### Crystals that contain silicon: net spin moments per atom

For 10 crystals that contain silicon, net spin moments per atom as calculated with r2SCAN using VASP. Before these calculations, all structures were relaxed with PBE+U. Mean atomic mass: from the formula, not from the calculations.

| crystal | net moment per atom (μB) | mean atomic mass (u) |
|---|---|---|
| Li2CoSi2O6 (C2/c) | 0.27 | 20.5 |
| FeNiSi2O6 (C2/c) | 0.60 | 26.7 |
| MnZnSi2O6 (C2/c) | 0.00 | 27.2 |
| K2Ni2Si2O7 (P-31m) | 0.00 | 28.0 |
| SrMnSi2O7 (Cmcm) | 0.27 | 28.2 |
| Sr2VSi2O8 (P4bm) | 0.08 | 31.6 |
| RbNiSiO4 (Pna2_1) | 0.00 | 33.7 |
| Mn4SiSnO8 (I-4m2) | 0.00 | 35.3 |
| Ba3Cr2Si4O14 (C2) | 0.26 | 37.1 |
| Co2Si4Pb3O14 (C2) | 0.35 | 46.8 |

FeNiSi2O6 and MnZnSi2O6 have nearly the same mean atomic mass (26.7 u, 27.2 u) but clearly different net spin moment per atom (0.60 μB, 0.00 μB). Net spin moment per atom shows no clear dependence on mean atomic mass among these crystals.